### Table of effective electron mass and minimum direct gap for crystals of three elements

Calculations with LDA in ABINIT give the effective electron mass and minimum direct gap of the 9 crystals of three elements listed below. The geometries are those obtained by relaxing each crystal with r2SCAN. The mean atomic mass is not a calculated result. It follows directly from the formula.

<table>
<tr><th>crystal</th><th>structure</th><th>mean atomic mass (u)</th><th>electron mass (mₑ)</th><th>minimum direct gap (eV)</th></tr>
<tr><td>HfGeO4</td><td>P-4m2</td><td>53</td><td>0.26</td><td>1.19</td></tr>
<tr><td>ScInN2</td><td>P4/mmm</td><td>47</td><td>0.10</td><td>0.73</td></tr>
<tr><td>Si2GeC</td><td>I-42d</td><td>35</td><td>0.24</td><td>0.48</td></tr>
<tr><td>CsGeI3</td><td>cubic perovskite</td><td>117</td><td>0.10</td><td>0.53</td></tr>
<tr><td>Cs4HgP2</td><td>R-3m</td><td>113</td><td>0.29</td><td>0.85</td></tr>
<tr><td>YGa5N6</td><td>P-3m1</td><td>43</td><td>0.24</td><td>0.70</td></tr>
<tr><td>CsGeBr3</td><td>cubic perovskite</td><td>89</td><td>0.11</td><td>0.55</td></tr>
<tr><td>ZrSiC2</td><td>R3m</td><td>36</td><td>0.50</td><td>0.97</td></tr>
<tr><td>YIn5N6</td><td>P-3m1</td><td>62</td><td>0.09</td><td>0.42</td></tr>
</table>

The effective electron mass ranges from 0.09 mₑ for YIn5N6 to 0.50 mₑ for ZrSiC2. In general, the minimum direct gap is larger where the effective electron mass is larger, though not in every case. Si2GeC and ScInN2 go against the tendency. With 0.24 mₑ against 0.10 mₑ, the effective electron mass of Si2GeC is larger, while its minimum direct gap, 0.48 eV, is smaller than that of ScInN2, 0.73 eV.